# Calculated ionisation energy and electron affinity of films that contain antimony

We calculated the ionisation energy and electron affinity of 6 films that contain antimony with PBEsol+D3(BJ), using GPAW, and collected the results in the table below. The structures come from an earlier relaxation with PBE.

| crystal | crystal structure | film | ionisation energy (eV) | electron affinity (eV) |
|---|---|---|---|---|
| BiSbSe3(100) | Pnma | 17.4 Å | 5.19 | 4.3 |
| GaInSb2(11-20) | P3m1 | 9.1 Å | 4.82 | 3.9 |
| GaInSbAs(11-20) | R3m | 8.8 Å | 4.80 | 4.0 |
| In2SbAs(11-20) | P3m1 | 9.0 Å | 4.94 | 4.1 |
| Al2SbAs(11-20) | R3m | 6.3 Å | 5.11 | 5.0 |
| Ga2InSb2As(11-20) | P3m1 | 8.8 Å | 4.76 | 4.0 |

On the whole, the ionisation energy and the electron affinity rise together, though not in every case. Compare GaInSb2(11-20) and Ga2InSb2As(11-20). The ionisation energy is 4.82 eV for GaInSb2(11-20) and 4.76 eV for Ga2InSb2As(11-20), so GaInSb2(11-20) has the higher ionisation energy. Still, its electron affinity of 3.9 eV is smaller than the 4.0 eV of Ga2InSb2As(11-20). Averaged over the 3 crystals that contain gallium, the ionisation energy is 4.79 eV. For the others it is 5.08 eV.